Below are the formation energies of 16 crystals of space group I-4m2. These were computed, not measured. We used PBE as run in VASP 6.6.1. No calculation was needed for the mean atomic mass. The formula fixed it.

| crystal | formation energy (eV/atom) | mean atomic mass (u) |
|---|---|---|
| TaSi2SbO8 | −2.34 | 41 |
| Al2SbP2N | −0.22 | 42 |
| YAl2Ga4AsN8 | −0.50 | 38 |
| LuMnCoSi2 | −0.68 | 69 |
| Ga3AsP2 | −0.39 | 58 |
| HfCoNiSi2 | −0.74 | 70 |
| W4BO | −0.10 | 127 |
| CsGa3 | −0.16 | 86 |
| Cs2RbGa9 | −0.16 | 82 |
| Be5TeS4 | −0.85 | 30 |
| GeBi2Te4 | −0.06 | 143 |
| Li2TiPbO4 | −2.00 | 42 |
| ZrHfSi2O8 | −3.18 | 38 |
| GeBi2Te2S2 | −0.07 | 116 |
| Ce2SiSnO8 | −2.70 | 46 |
| Zn5Te2SeS2 | −0.60 | 73 |

- GeBi2Te4 had the highest formation energy in the table, −0.06 eV/atom. ZrHfSi2O8 had the lowest, −3.18 eV/atom.
- We saw a tendency in the table. Where the formation energy was higher, the mean atomic mass was mostly higher too.
- Compare Al2SbP2N with HfCoNiSi2. The formation energy of Al2SbP2N was −0.22 eV/atom, that of HfCoNiSi2 was −0.74 eV/atom. The mean atomic mass came to 42 u and 70 u. So the mean atomic mass of Al2SbP2N was lower, against the tendency.